# Crystals of space group P-3m1: densities of states near the Fermi level

For 7 crystals of space group P-3m1, the table gives the densities of states near the Fermi level as calculated with LDA in GPAW. Structures come from an earlier relaxation with PBEsol. The mean atomic mass column is derived from the formula, not computed.

```
crystal    DOS within 0.2 eV of the Fermi level (states/eV per atom)  mean atomic mass (u)
CoNi2Si6                                                       0.177                  38.3
Al3Cu2                                                         0.259                  41.6
ZrTa2C3                                                        0.288                  81.5
ZrTaAlC                                                        0.338                  77.8
Cu2Pt                                                          0.356                 107.4
Ta2Co3Si4                                                      0.449                  72.3
Rh3Mo2                                                         1.318                 100.1
```

Rh3Mo2 tops the table in density of states near the Fermi level with 1.318 states/eV per atom, while CoNi2Si6 is at the bottom with 0.177 states/eV per atom. On the whole, the mean atomic mass is higher where the density of states near the Fermi level is higher. Ta2Co3Si4 and ZrTa2C3 are an exception. With 0.449 states/eV per atom against 0.288 states/eV per atom, Ta2Co3Si4 has the higher density of states near the Fermi level, yet its mean atomic mass of 72.3 u is lower than the 81.5 u of ZrTa2C3.